The density of states near the Fermi level, Drude plasma energy, formation energy and maximum atomic spin moment of crystals that contain nickel

The table below lists the density of states near the Fermi level, Drude plasma energy, formation energy and maximum atomic spin moment of 13 crystals that contain nickel, all calculated with PBEsol in VASP.

| crystal | DOS within 0.2 eV of the Fermi level (states/eV per atom) | Drude plasma energy (eV) | formation energy (eV/atom) | max. spin moment of an atom (μB) |
|---|---|---|---|---|
| Ni2Ru2SiGe (P4mm) | 1.14 | 3.41 | -0.292 | 0.6 |
| Ni2Pd (I4/mmm) | 1.61 | 6.56 | 0.039 | 0.7 |
| CoNiRu2 (R-3m) | 1.28 | 7.18 | 0.173 | 1.0 |
| Al2CoNi (R3m) | 1.04 | 4.87 | -0.083 | 1.0 |
| CoNiCu (P3m1) | 1.06 | 6.30 | 0.058 | 1.6 |
| Co2NiAg (R3m) | 0.94 | 6.00 | 0.223 | 1.7 |
| CoNi2Pd (P-6m2) | 1.25 | 6.12 | 0.067 | 1.8 |
| FeNi (WC type) | 0.93 | 5.66 | 0.017 | 2.4 |
| FeCo2Ni (P2/m) | 0.88 | 6.05 | -0.004 | 2.5 |
| MnNi2Pt (Pmmm) | 1.43 | 5.02 | -0.083 | 3.1 |
| MnNi2Sn (Heusler) | 0.65 | 5.72 | -0.182 | 3.5 |
| MnCoNiPd (P4mm) | 1.01 | 5.33 | 0.065 | 3.5 |
| MnNi2Sb (Heusler) | 0.54 | 5.30 | -0.123 | 3.5 |

As a general pattern, the Drude plasma energy tends to be higher where the formation energy is higher. Some crystals may not follow it. Not every pair follows it. Compare Co2NiAg and Ni2Pd: the formation energy of Co2NiAg is 0.223 eV/atom, that of Ni2Pd is 0.039 eV/atom, but for the Drude plasma energy we find 6.00 eV for Co2NiAg and 6.56 eV for Ni2Pd, so the Drude plasma energy of Co2NiAg is lower. Likewise, comparing MnCoNiPd and FeCo2Ni shows that the tendency does not always hold. The formation energy is higher for MnCoNiPd (0.065 eV/atom) than for FeCo2Ni (-0.004 eV/atom), but the Drude plasma energy is lower for MnCoNiPd (5.33 eV) than for FeCo2Ni (6.05 eV). Looking down the column, CoNiRu2 has the highest Drude plasma energy in the table (7.18 eV), while Ni2Ru2SiGe has the lowest (3.41 eV).